# Substitution energy and density of states near the Fermi level of fluorine-doped crystals: calculated values

The table lists the substitution energy and density of states near the Fermi level of 9 fluorine-doped crystals. I calculated all values with PBEsol in VASP 6.6.1.

| crystal | crystal structure | defect | substitution energy (eV) | DOS within 0.4 eV of the Fermi level (states/eV per atom) |
|---|---|---|---|---|
| NbVIr2O8 | Pmmm | F-doped, cell of 24 atoms | 0.3 | 0.4 |
| BaRuO3 | R-3m | F-doped, cell of 30 atoms | −0.7 | 0.5 |
| Zr4Pd2O | Fd-3m | F-doped, cell of 28 atoms | 2.3 | 1.0 |
| Ti2CO | R-3m | F-doped, cell of 28 atoms | 1.5 | 0.4 |
| Ti2BrN | P-6m2 | F-doped, −1% biaxial strain in the (0001) plane, cell of 36 atoms | 0.0 | 0.6 |
| Ga2CO | R3m | F-doped, cell of 28 atoms | 0.9 | 0.1 |
| Ti8C5 | R-3m | F-doped, cell of 26 atoms | −2.3 | 0.5 |
| ZrHfC2 | R-3m | F-doped, cell of 28 atoms | −3.1 | 0.2 |
| LaO | rock salt | F-doped, cell of 32 atoms | 1.0 | 0.5 |

In this table, the density of states near the Fermi level and the substitution energy show no clear relation. I split the table into the 4 crystals that contain carbon and the others. The mean density of states near the Fermi level is 0.3 states/eV per atom in the first group and 0.6 states/eV per atom in the second. For the neutral defects listed, the energies are given for atoms exchanged with the pure elements.